Crystals of four elements and their calculated net spin moments per atom

The following table contains net spin moments per atom for 15 crystals of four elements. The values were calculated with FLEUR at the PBE level. No calculation is required for the mean atomic mass, which is determined by the formula. Calculations of this kind do not show whether all of these crystals can be made. Some of them exist only on paper.

\begin{tabular}{lrrr}
\hline
crystal & structure & mean atomic mass (u) & net moment per atom (μB) \\
\hline
VCo2MoSi2 & Fmm2 & 53.5 & 0.000 \\
Mn2In8CuAg & P422 & 100.0 & 0.004 \\
La2AlFeO6 & P4/mmm & 45.7 & 0.159 \\
V3Al3BiSb2 & C2 & 76.3 & 0.165 \\
VFeCoSi & F-43m & 48.5 & 0.490 \\
AlFeBi2O6 & R-3 & 59.7 & 0.500 \\
BaCaMn2O6 & P4/mmm & 38.3 & 0.601 \\
FeCo3Pt3Mo & P-4m2 & 114.2 & 0.909 \\
Li2NbFe3O8 & R-3m & 28.7 & 1.000 \\
MnFeCoSi & F-43m & 49.5 & 1.000 \\
FeNiCuPd & Pmm2 & 71.1 & 1.025 \\
Mn2Co4HgGe & R-3m & 77.4 & 1.106 \\
MnFe2Ni7Pt2 & Pmmm & 80.6 & 1.210 \\
FeCo3Ni3Pt & P4mm & 75.5 & 1.279 \\
AlFe2Co4Ge & P4/nmm & 55.9 & 1.354 \\
\hline
\end{tabular}

Of all entries, the net spin moment per atom is largest for AlFe2Co4Ge (1.354 μB) and smallest for VCo2MoSi2 (0.000 μB). No clear relation between the mean atomic mass and the net spin moment per atom is apparent in this table.